The table lists mean nearest-neighbour distance, formation energy and density for 13 crystals of three elements, calculated at the MACE-MPA-0 level with MACE 0.3.16. The mean atomic mass needs no calculation of the crystal and is derived from the formula alone.

| crystal | structure | mean nearest-neighbour distance (Å) | formation energy (eV/atom) | mean atomic mass (u) | density (g/cm³) |
|---|---|---|---|---|---|
| TiSi3O8 | P-4 | 1.645 | -3.001 | 22 | 2.083 |
| CuBO2 | I-42d | 1.674 | -1.478 | 27 | 5.221 |
| Sc2CO | P-6m2 | 2.165 | -1.866 | 29 | 3.552 |
| Zr3NbN4 | Imma | 2.240 | -1.554 | 53 | 7.338 |
| ZnCd3O4 | Pmmm | 2.281 | -1.185 | 58 | 7.589 |
| In2NiS4 | spinel | 2.366 | -0.392 | 60 | 4.766 |
| SrSn6N8 | Imm2 | 2.077 | 0.098 | 61 | 5.166 |
| Nb2Mo4N3 | C2/m | 2.102 | -0.469 | 68 | 8.870 |
| ScNiSb | half-Heusler | 2.646 | -0.906 | 75 | 6.565 |
| LaRu2P2 | I4/mmm | 2.527 | -1.059 | 81 | 7.613 |
| CaPt3O4 | Pm-3n | 2.125 | -1.192 | 86 | 11.463 |
| Ta10SiGe5 | Fmm2 | 2.619 | -0.407 | 138 | 13.926 |
| InAuSb2 | C2/m | 2.885 | -0.025 | 139 | 8.851 |

- In general, the density is higher where the mean atomic mass is higher.
- The tendency does not hold for SrSn6N8 and Zr3NbN4. With a higher mean atomic mass (61 u against 53 u), SrSn6N8 still has a lower density (5.166 g/cm³ against 7.338 g/cm³).
- Density equals mean atomic mass over volume per atom. The atoms of SrSn6N8 are heavier than those of Zr3NbN4, but they occupy more room (19.543 Å³ against 11.954 Å³), so SrSn6N8 is the less dense crystal.
- The same deviation occurs for In2NiS4 and CuBO2. With a mean atomic mass of 60 u against 27 u, In2NiS4 has the higher mean atomic mass, while its density (4.766 g/cm³) is lower than that of CuBO2 (5.221 g/cm³).
- Despite heavier atoms, In2NiS4 has the lower density. The reason is the volume per atom: 20.734 Å³ for In2NiS4 against 8.456 Å³ for CuBO2. Density is the mean atomic mass divided by that volume.
- The mean atomic mass barely separates Ta10SiGe5 (138 u) from InAuSb2 (139 u). The density does: 13.926 g/cm³ against 8.851 g/cm³.
- The densities span 2.083 g/cm³ (TiSi3O8) to 13.926 g/cm³ (Ta10SiGe5).